## Table of band gap and effective electron mass for crystals of three elements

This entry collects band gap and effective electron mass of 19 crystals of three elements, each obtained with PBEsol+D3(BJ) in GPAW 26.7.0. Before these calculations, all structures had been relaxed with PBEsol.

<table>
<tr><th>crystal</th><th>band gap (eV)</th><th>electron mass (mₑ)</th></tr>
<tr><td>Ge3SnSe8 (C2)</td><td>1.26</td><td>0.24</td></tr>
<tr><td>MgZnSe2 (R3m)</td><td>1.55</td><td>0.12</td></tr>
<tr><td>MgZn4Se5 (R3m)</td><td>1.37</td><td>0.11</td></tr>
<tr><td>Ge2SnN4 (Pm)</td><td>1.09</td><td>0.19</td></tr>
<tr><td>Cs2SnCl6 (Fm-3m)</td><td>2.60</td><td>0.55</td></tr>
<tr><td>GaAlN2 (Cm)</td><td>2.99</td><td>0.25</td></tr>
<tr><td>Ca2PI (R-3m)</td><td>1.48</td><td>0.43</td></tr>
<tr><td>SrZn2P2 (P-3m1)</td><td>0.72</td><td>0.32</td></tr>
<tr><td>MgCd2Te3 (Imm2)</td><td>1.18</td><td>0.10</td></tr>
<tr><td>CsCu2I3 (Cmcm)</td><td>1.85</td><td>0.27</td></tr>
<tr><td>ZnSiN2 (R-3m)</td><td>2.24</td><td>0.43</td></tr>
<tr><td>CsCu2Br3 (Cmcm)</td><td>1.46</td><td>0.31</td></tr>
<tr><td>Si2CO6 (C2)</td><td>6.19</td><td>0.53</td></tr>
<tr><td>Al3AsP2 (P3m1)</td><td>1.25</td><td>0.31</td></tr>
<tr><td>Al2GaN3 (Immm)</td><td>2.67</td><td>0.37</td></tr>
<tr><td>NaMgF3 (Cmcm)</td><td>6.74</td><td>0.53</td></tr>
<tr><td>Zn4CdSe5 (R3m)</td><td>0.82</td><td>0.08</td></tr>
<tr><td>CaSeO4 (I4_1/a)</td><td>3.45</td><td>0.55</td></tr>
<tr><td>MgZn2Te3 (P3m1)</td><td>1.32</td><td>0.10</td></tr>
</table>

The 6 crystals that contain zinc have a mean effective electron mass of 0.19 mₑ, the others one of 0.36 mₑ. As a rule, though not strictly, effective electron masses and band gaps rise together in this table. The tendency does not hold for SrZn2P2 and MgZnSe2. With a larger effective electron mass (0.32 mₑ against 0.12 mₑ), SrZn2P2 still has a smaller band gap (0.72 eV against 1.55 eV).